Young's modulus, bulk modulus, band gap and Poisson's ratio for a set of crystals that contain tungsten

This table covers 9 crystals that contain tungsten. Its columns show the Young's modulus, bulk modulus, band gap and Poisson's ratio. Each value is the result of a calculation with r2SCAN+rVV10, done in VASP 6.6.1.

```
crystal,structure,Young's modulus (GPa),bulk modulus (GPa),band gap (eV),Poisson's ratio
W3MoTe8,P-6m2,75,40.08,0.92,0.1877
WMoTe4,P-6m2,74,40.15,0.92,0.1938
WS2,CdI2 type,91,52.16,0.00,0.2103
W3MoSe8,P-6m2,89,51.19,1.04,0.2115
WS2,R3m,102,60.74,1.18,0.2188
WO2,P6_3/mmc,175,121.15,1.18,0.2586
WMoO4,P-6m2,167,117.45,0.49,0.2625
Ru3W,Cu3Au type,475,341.90,0.00,0.2687
WN,WC type,483,422.11,0.00,0.3094
```

WN has the highest Poisson's ratio in the table, at 0.3094. W3MoTe8 has the lowest, at 0.1877. In most cases, the crystal with the higher bulk modulus also has the higher Poisson's ratio. Not every crystal fits. WS2 (CdI2 type) has a higher bulk modulus than W3MoSe8, 52.16 GPa against 51.19 GPa. Yet its Poisson's ratio is lower, 0.2103 against 0.2115. The 4 crystals that contain molybdenum have a mean Poisson's ratio of 0.2139. The others average 0.2532.